Values of Young's modulus, formation energy and elastic constant C11 for a set of crystals that contain zirconium

Below are the Young's modulus, formation energy and elastic constant C11 of 11 crystals that contain zirconium. None of these numbers comes from experiment. They were all calculated in VASP at the PBEsol level.

<table>
<tr><th>crystal</th><th>structure</th><th>Young's modulus (GPa)</th><th>formation energy (eV/atom)</th><th>C11 (GPa)</th></tr>
<tr><td>ZrTiPd2Sn2</td><td>P-4m2</td><td>150</td><td>−0.7240</td><td>214.5</td></tr>
<tr><td>ZrBeSi</td><td>P6_3/mmc</td><td>288</td><td>−0.8022</td><td>314.9</td></tr>
<tr><td>ZrGeO4</td><td>P-42_1m</td><td>275</td><td>−2.5530</td><td>270.2</td></tr>
<tr><td>SrZrO2</td><td>R3m</td><td>91</td><td>−2.5014</td><td>174.6</td></tr>
<tr><td>ZrSiS4</td><td>I4_1/amd</td><td>110</td><td>−1.0704</td><td>150.4</td></tr>
<tr><td>Zr2CO</td><td>P4/mmm</td><td>350</td><td>−1.8377</td><td>405.7</td></tr>
<tr><td>ZrZnCu2</td><td>Heusler</td><td>125</td><td>−0.2400</td><td>175.9</td></tr>
<tr><td>SrZrN2</td><td>R-3m</td><td>283</td><td>−1.4910</td><td>325.0</td></tr>
<tr><td>Zr3C2N</td><td>I4/mmm</td><td>440</td><td>−1.3131</td><td>481.5</td></tr>
<tr><td>ZrPdGe</td><td>half-Heusler</td><td>156</td><td>−0.8248</td><td>199.9</td></tr>
<tr><td>Zr3CN2</td><td>I4/mmm</td><td>426</td><td>−1.6573</td><td>482.0</td></tr>
</table>

Start with the extremes. Zr3CN2 has the highest elastic constant C11 in the table, at 482.0 GPa. ZrSiS4 has the lowest, at 150.4 GPa. Now compare elastic constant C11 and Young's modulus. Crystals with a higher elastic constant C11 mostly have a higher Young's modulus as well. This is a tendency, not a strict rule. Not every pair follows the trend. For ZrTiPd2Sn2 the elastic constant C11 is 214.5 GPa and the Young's modulus is 150 GPa. For ZrPdGe they are 199.9 GPa and 156 GPa. So ZrTiPd2Sn2 has the higher elastic constant C11, but its Young's modulus is lower.